Point defects in crystals that contain oxygen: gap between filled and empty levels and maximum atomic spin moment

r2SCAN calculations in the unnamed plane-wave code supplied the gap between filled and empty levels and maximum atomic spin moment of the 7 point defects in crystals that contain oxygen in the following table. Before these calculations, all structures were relaxed with PBEsol.

```
crystal   crystal structure                                          defect  gap between filled and empty levels (eV)  max. spin moment of an atom (μB)
FeSbO4                 Cmmm                    Fe vacancy, cell of 23 atoms                                       0.0                             2.669
SiCO4                    P2      Si vacancy (site 2 of 2), cell of 35 atoms                                       1.2                             0.632
ScInCdO4                R3m      middle pair of N dopants, cell of 28 atoms                                       1.0                             0.608
SiO2                 rutile  3.12% N, +1% biaxial strain in the (001) plane                                       1.7                             0.590
NbVO5                    Cc                                         3.33% N                                       1.3                             0.564
La5YO9                   Cm                       P-doped, cell of 30 atoms                                       0.7                             0.470
GaCuO2               Pna2_1                    Ga vacancy, cell of 31 atoms                                       0.1                             0.393
```

The Fe vacancy in FeSbO4 shows the largest maximum atomic spin moment in the table (2.669 μB), the Ga vacancy in GaCuO2 the smallest (0.393 μB). Ordering the crystals by maximum atomic spin moment does not bring the gap between filled and empty levels into any recognisable order.